**Calculated bulk modulus and elastic constant C13 for crystals of space group P3m1**

We use UPET with PET-MAD-S 1.6 to calculate the bulk modulus and elastic constant C13 of 14 crystals of space group P3m1. The table shows the results. The column for mean atomic mass needs no calculation, since the formula alone determines it.

```json
[
  {"crystal": "Y2ScAlGa4N8", "bulk modulus (GPa)": 151.3, "C13 (GPa)": 98.9, "mean atomic mass (u)": 40.04},
  {"crystal": "InHgPt", "bulk modulus (GPa)": 93.4, "C13 (GPa)": 85.5, "mean atomic mass (u)": 170.16},
  {"crystal": "InCuPdBi", "bulk modulus (GPa)": 84.3, "C13 (GPa)": 66.8, "mean atomic mass (u)": 123.44},
  {"crystal": "CuAuPdSn2", "bulk modulus (GPa)": 94.5, "C13 (GPa)": 63.8, "mean atomic mass (u)": 120.87},
  {"crystal": "InAgAuSn", "bulk modulus (GPa)": 65.7, "C13 (GPa)": 47.1, "mean atomic mass (u)": 134.59},
  {"crystal": "Al3In3Sb4N2", "bulk modulus (GPa)": 59.0, "C13 (GPa)": 38.7, "mean atomic mass (u)": 78.37},
  {"crystal": "MgCd2AsP", "bulk modulus (GPa)": 61.6, "C13 (GPa)": 34.9, "mean atomic mass (u)": 71.00},
  {"crystal": "Mg5HgTe3S3", "bulk modulus (GPa)": 43.6, "C13 (GPa)": 29.3, "mean atomic mass (u)": 66.76},
  {"crystal": "LaAlGaSb3", "bulk modulus (GPa)": 41.3, "C13 (GPa)": 27.6, "mean atomic mass (u)": 100.15},
  {"crystal": "Ge11Pb", "bulk modulus (GPa)": 55.3, "C13 (GPa)": 27.1, "mean atomic mass (u)": 83.84},
  {"crystal": "Cd2HgTe3", "bulk modulus (GPa)": 37.6, "C13 (GPa)": 27.0, "mean atomic mass (u)": 134.70},
  {"crystal": "Pb2SbCl", "bulk modulus (GPa)": 25.9, "C13 (GPa)": 20.6, "mean atomic mass (u)": 142.90},
  {"crystal": "CsKHfF6", "bulk modulus (GPa)": 25.9, "C13 (GPa)": 17.0, "mean atomic mass (u)": 51.61},
  {"crystal": "K2Cd2SbP", "bulk modulus (GPa)": 22.4, "C13 (GPa)": 6.2, "mean atomic mass (u)": 75.96}
]
```

Y2ScAlGa4N8 has the highest elastic constant C13 in the table (98.9 GPa), and K2Cd2SbP has the lowest elastic constant C13 (6.2 GPa). Crystals with a higher elastic constant C13 tend to have a higher bulk modulus as well. InHgPt does not follow this trend. Its elastic constant C13 is higher than that of CuAuPdSn2 (85.5 GPa against 63.8 GPa), but its bulk modulus is lower (93.4 GPa against 94.5 GPa).